# Results for crystals of space group R-3m: mean nearest-neighbour distance, formation energy and density

The mean nearest-neighbour distance, formation energy and density of 10 crystals of space group R-3m were computed at the PBEsol level with CP2K 2026.2. The table below collects the results. The mean atomic mass was not a result of the calculations. It followed directly from the formula.

| crystal | mean nearest-neighbour distance (Å) | formation energy (eV/atom) | density (g/cm³) | mean atomic mass (u) |
|---|---|---|---|---|
| IrPb | 2.876 | 0.870 | 16.50 | 199.71 |
| InSb | 3.046 | 0.000 | 6.95 | 118.29 |
| YNb | 3.166 | 0.482 | 6.69 | 90.91 |
| CdAgO2 | 2.328 | -0.489 | 8.19 | 63.07 |
| NiCu4 | 2.502 | 0.006 | 9.21 | 62.58 |
| WGeO4 | 1.768 | -1.693 | 3.09 | 53.41 |
| Al4NiRu | 2.471 | -0.330 | 4.66 | 44.62 |
| MgZnO2 | 2.128 | -2.048 | 5.19 | 30.42 |
| MgTi4O8 | 1.999 | -2.919 | 3.93 | 26.44 |
| LiAlO2 | 1.969 | -2.796 | 3.37 | 16.48 |

At 0.870 eV/atom, IrPb showed the highest formation energy of the table. MgTi4O8 showed the lowest formation energy, at -2.919 eV/atom. Crystals with a higher formation energy mostly had a higher mean atomic mass as well. Against this tendency, the mean atomic mass of YNb (90.91 u) was lower than that of InSb (118.29 u), even though its formation energy was higher (0.482 eV/atom against 0.000 eV/atom). The 5 crystals that contain oxygen had a mean formation energy of -1.989 eV/atom, the others one of 0.206 eV/atom.